Computed with MACE-MPA-0 (MACE 0.3.16): substitution energy, change in volume per atom and distance to the site's neighbours for 11 iron-doped crystals.

```
crystal,crystal structure,defect,substitution energy (eV),change in volume (%),mean distance to neighbours (Å)
Re,hcp,"Fe-doped, cell of 36 atoms",0.306,-0.9,2.741
Al2Cu,I4/mcm,"Fe-doped, cell of 24 atoms",-0.574,-1.0,2.485
Ga3AsP2,P3m1,"Fe-doped, cell of 24 atoms",1.496,-1.0,2.320
AlGa2As3,P3m1,"Fe-doped, cell of 24 atoms",1.597,-0.9,2.405
GaAs,zinc blende,"Fe-doped, cell of 32 atoms",1.480,-0.8,2.402
GaAlN2,Pmc2_1,"Fe-doped, cell of 32 atoms",2.351,0.2,2.004
AlIr,CsCl type,"Fe-doped, cell of 32 atoms",1.912,0.2,2.614
GaN,wurtzite,"Fe-doped, cell of 48 atoms",2.448,0.5,2.012
NbN,WC type,"Fe-doped, cell of 36 atoms",2.624,-0.7,2.246
Al4Cu,I4/mmm,"Fe-doped, cell of 25 atoms",-0.485,-1.5,2.629
AlRh,CsCl type,"Fe-doped, cell of 32 atoms",1.481,-0.8,2.531
```

Fe-doped NbN has the highest substitution energy (2.624 eV), Fe-doped Al2Cu the lowest (-0.574 eV). A higher substitution energy usually goes with a larger change in volume per atom. One exception is Fe-doped Ga3AsP2. Its substitution energy is higher than that of Fe-doped Re (1.496 eV vs 0.306 eV), but its change in volume per atom is smaller (-1.0 % vs -0.9 %). Averaged over the 3 crystals that contain nitrogen, the substitution energy is 2.474 eV, against 0.902 eV for the rest. All defects are in the neutral state, with energies referenced to the pure elements as the source and sink of atoms.